Computed formation energy and mean nearest-neighbour distance for a set of crystals that contain titanium

Using SevenNet, we computed the formation energy and mean nearest-neighbour distance of 12 crystals that contain titanium at the SevenNet-l3i5 level. The results are listed in the table.

```
crystal       structure  formation energy (eV/atom)  mean nearest-neighbour distance (Å)
ZrTiSe4           P-4m2                      -0.946                                 2.64
HfTi2NbSi8         Amm2                      -0.565                                 2.53
TiV3Co3PdSi4         Pm                      -0.644                                 2.37
LiTi4CuS8         F-43m                      -1.266                                 2.34
Hf2TiNbN4         I-4m2                      -1.576                                 2.21
BaTiO3             P3m1                      -2.561                                 2.14
Ti2Nb3VN6          P3m1                      -1.204                                 2.14
Ti2CN              C2/m                      -1.371                                 2.14
BaCaTi2O6        P4/mmm                      -3.083                                 2.12
HfTi3CN3           P4mm                      -1.577                                 2.12
ZrTiO4             P2_1                      -3.141                                 2.00
Hf3TiO8           P-43m                      -3.382                                 2.00
```

In general, the formation energy increases with the mean nearest-neighbour distance, so that a larger mean nearest-neighbour distance mostly goes along with a higher formation energy. For Hf2TiNbN4 and Ti2Nb3VN6 the trend is reversed: Hf2TiNbN4 has the larger mean nearest-neighbour distance of the two (2.21 Å against 2.14 Å), while its formation energy is lower (-1.576 eV/atom against -1.204 eV/atom). The 4 crystals that contain oxygen have a mean formation energy of -3.042 eV/atom, compared with -1.144 eV/atom for the remaining crystals.